Calculated net spin moments per atom of crystals that contain calcium

We calculated the net spin moments per atom of 9 crystals that contain calcium with PBEsol. The calculations used SIESTA. The table gives the results. Before these calculations, all structures had been relaxed with r2SCAN. Unlike the other columns, the mean atomic mass needs no calculation. The formula gives it.

```
crystal       structure  net moment per atom (μB)  mean atomic mass (u)
Ca2LiRuO6          I4/m                     0.035                  28.4
Ca4TiRuO8          Cmmm                     0.143                  31.2
Ca2ZrRuO6        P4/mmm                     0.194                  36.8
CaSc2FeO6           R-3                     0.200                  28.2
CaRuO3           I4/mcm                     0.332                  37.8
SrCaRu2O6         I-42m                     0.340                  42.6
Sr2CaRu3O9       P4/mmm                     0.347                  44.2
Ca2Fe2BrClO4         Cm                     0.955                  37.1
CaFeBrO2           C2/m                     0.958                  41.6
```

In most cases, a larger net spin moment per atom goes with a higher mean atomic mass. CaSc2FeO6 and Ca4TiRuO8 go against this trend. The net spin moment per atom of CaSc2FeO6 is larger (0.200 μB against 0.143 μB). Yet its mean atomic mass is lower: 28.2 u against 31.2 u.